### Crystals with the rutile structure: computed density and volume per atom

For 11 crystals with the rutile structure, density and volume per atom were calculated with PET-MAD-S 1.6+D3(BJ) in UPET 0.3.1. The table sums up what came out. Mean atomic mass is listed for reference only. It comes from the formula, not from the calculations.

| crystal | density (g/cm³) | volume per atom (Å³) | mean atomic mass (u) |
|---|---|---|---|
| CS2 | 1.6 | 26.587 | 25.4 |
| MgBr2 | 3.9 | 26.136 | 61.4 |
| RuSn2 | 8.0 | 23.319 | 112.8 |
| MgCl2 | 2.5 | 21.448 | 31.7 |
| SrF2 | 3.6 | 19.319 | 41.9 |
| CaF2 | 2.7 | 15.771 | 26.0 |
| CdF2 | 5.5 | 15.099 | 50.1 |
| ZnF2 | 5.0 | 11.435 | 34.5 |
| MgF2 | 3.2 | 10.693 | 20.8 |
| MgH2 | 1.5 | 9.787 | 8.8 |
| SiO2 | 4.3 | 7.729 | 20.0 |

The density is highest for RuSn2, at 8.0 g/cm³, and lowest for MgH2, at 1.5 g/cm³. In most cases a higher mean atomic mass goes along with a higher density. Compare MgCl2 with SiO2: MgCl2 has the higher mean atomic mass, 31.7 u against 20.0 u, and still its density is lower, 2.5 g/cm³ against 4.3 g/cm³. MgCl2 has the heavier atoms, but SiO2 is still denser. The atoms of MgCl2 each take up 21.448 Å³, while those of SiO2 take up 7.729 Å³.